**Fermi velocity and density of states near the Fermi level for crystals of two elements**

Calculated values of Fermi velocity and density of states near the Fermi level are reported here for 8 crystals of two elements. They were obtained with FLEUR at the WC level. Prior to these calculations, the geometries were optimised with PBEsol. We note that the mean atomic mass follows from the composition and was not computed.

```
crystal     structure  mean Fermi velocity (×10⁵ m/s)  DOS within 0.2 eV of the Fermi level (states/eV per atom)  mean atomic mass (u)
NiCu3          I4/mmm                           5.538                                                      0.465                  62.3
In2Pt    antifluorite                          11.312                                                      0.379                 141.6
ScAg        CsCl type                           4.393                                                      0.837                  76.4
Ta2W             Fmmm                           5.624                                                      0.923                 181.9
FeCo             Cmme                           2.757                                                      1.137                  57.4
YCd         CsCl type                           3.027                                                      1.151                 100.7
TiAl3          I4/mmm                           4.631                                                      0.432                  32.2
NiSb        rock salt                           8.901                                                      0.631                  90.2
```

The density of states near the Fermi level and the Fermi velocity are inversely correlated in this set: a higher density of states near the Fermi level is mostly accompanied by a lower Fermi velocity. Ta2W and TiAl3 depart from this trend: Ta2W has the higher density of states near the Fermi level (0.923 states/eV per atom against 0.432 states/eV per atom), yet its Fermi velocity is higher (5.624 ×10⁵ m/s against 4.631 ×10⁵ m/s). Across the table, the Fermi velocity is highest for In2Pt (11.312 ×10⁵ m/s) and lowest for FeCo (2.757 ×10⁵ m/s).